**The Fermi velocity and density of states near the Fermi level of crystals of space group F-43m that contain copper**

For 14 crystals of space group F-43m that contain copper, the Fermi velocity and density of states near the Fermi level were calculated with r2SCAN, using GPAW. The table collects the results. No calculation enters the mean atomic mass, which is fixed by the formula of each crystal.

| crystal | mean Fermi velocity (×10⁵ m/s) | mean atomic mass (u) | DOS within 0.2 eV of the Fermi level (states/eV per atom) |
|---|---|---|---|
| Mg2CuGe | 9.41 | 46.2 | 0.4 |
| Li2InCu | 10.50 | 48.1 | 0.3 |
| Li2CuSn | 10.22 | 49.0 | 0.3 |
| AlCoNiCu | 4.49 | 52.0 | 0.7 |
| AlCu2Ag | 12.92 | 65.5 | 0.3 |
| Sc2CuSn | 1.69 | 68.0 | 1.7 |
| InNi2Cu | 5.86 | 73.9 | 0.6 |
| InCoNiCu | 5.54 | 74.0 | 0.6 |
| Cu2AgSn | 12.61 | 88.4 | 0.2 |
| Cu2AuSb | 5.49 | 111.5 | 0.4 |
| InCuAgAu | 13.98 | 120.8 | 0.3 |
| CuAgPdBi | 8.17 | 121.7 | 0.3 |
| LuYCuOs | 5.96 | 129.4 | 0.5 |
| ZrCuHg2 | 6.00 | 139.0 | 0.4 |

As a rule, though not without exceptions, a higher density of states near the Fermi level goes with a lower Fermi velocity in this table. InNi2Cu and Cu2AuSb go against the tendency. With 0.6 states/eV per atom against 0.4 states/eV per atom, the density of states near the Fermi level of InNi2Cu is higher, while its Fermi velocity, 5.86 ×10⁵ m/s, is higher than that of Cu2AuSb, 5.49 ×10⁵ m/s. The trend also fails for InCuAgAu relative to Cu2AgSn. Although its density of states near the Fermi level is higher (0.3 states/eV per atom versus 0.2 states/eV per atom), InCuAgAu has a Fermi velocity of 13.98 ×10⁵ m/s, which is higher than the 12.61 ×10⁵ m/s of Cu2AgSn. Some of the crystals listed exist only on paper. The calculations do not tell which of them can be made.